# Table of c-axis Drude plasma energy, volume per atom and minimum optical phonon frequency for crystals of space group P6_3/mmc

The values in the table are computed ones: the c-axis Drude plasma energy, volume per atom and minimum optical phonon frequency of 7 crystals of space group P6_3/mmc, from PBEsol runs in the unnamed plane-wave code. The mean atomic mass is not a calculated property here. It is taken straight from the composition given by the formula.

| crystal | c-axis Drude plasma energy (eV) | volume per atom (Å³) | mean atomic mass (u) | min. optical phonon at Γ (cm⁻¹) |
|---|---|---|---|---|
| CdCuSi | 9.38 | 16.42 | 68.0 | -38.61 |
| LiAgGe | 7.56 | 16.35 | 62.5 | 32.01 |
| CuAgSi | 7.11 | 14.31 | 66.5 | -46.59 |
| Sc2Si | 4.94 | 18.44 | 39.3 | 146.50 |
| NaCuSi | 4.89 | 19.55 | 38.2 | 65.35 |
| Sc2Al | 3.88 | 20.67 | 39.0 | 91.04 |
| SrCuP | 0.79 | 20.06 | 60.7 | 97.73 |

In the c-axis Drude plasma energy column the two ends are CdCuSi and SrCuP: CdCuSi has the highest c-axis Drude plasma energy with 9.38 eV, and SrCuP the lowest c-axis Drude plasma energy with 0.79 eV. A lower c-axis Drude plasma energy is usually found in the crystals with a larger volume per atom, although not in every case.

Compare CdCuSi with CuAgSi. Although CdCuSi has a larger volume per atom (16.42 Å³ versus 14.31 Å³), its c-axis Drude plasma energy is higher (9.38 eV versus 7.11 eV). Averaged over the 4 crystals that contain silicon, the c-axis Drude plasma energy is 6.58 eV. For the remaining crystals the average is 4.08 eV.

Negative values in the phonon frequency column are imaginary frequencies. Their presence shows that the structure, in the form given here, is not stable.